# Calculated estimated Vickers hardness, band gap and elastic constant C11 of crystals of space group P3m1

This section reports estimated Vickers hardness, band gap and elastic constant C11 of 13 crystals of space group P3m1, computed with PBEsol in the unnamed code.

| crystal | estimated Vickers hardness (GPa) | band gap (eV) | C11 (GPa) |
|---|---|---|---|
| In2SbP | 4 | 0.0 | 86 |
| Al3GaIn2Sb6 | 4 | 0.0 | 84 |
| GaIn3As4 | 4 | 0.0 | 96 |
| In3Sb2P | 3 | 0.0 | 80 |
| Al6Sb2AsP3 | 6 | 0.2 | 126 |
| Al6Sb3As2P | 5 | 0.4 | 113 |
| Al3SbAs2 | 5 | 0.7 | 117 |
| AlGaInN3 | 12 | 0.8 | 296 |
| GaAl3As4 | 6 | 1.1 | 129 |
| Al5GaAs3P3 | 7 | 1.2 | 144 |
| Al5InP6 | 6 | 1.3 | 143 |
| Al6As5P | 6 | 1.5 | 132 |
| Al2Ga3BN6 | 19 | 2.7 | 418 |

Splitting the table by whether the crystals contain antimony gives mean band gaps of 0.2 eV for those 6 crystals and 1.2 eV for the others. The band gap and the elastic constant C11 broadly rise together: a larger band gap usually comes with a higher elastic constant C11. The tendency does not hold for Al6As5P compared with AlGaInN3. With a larger band gap (1.5 eV, against 0.8 eV for AlGaInN3), Al6As5P has a lower elastic constant C11, 132 GPa against 296 GPa.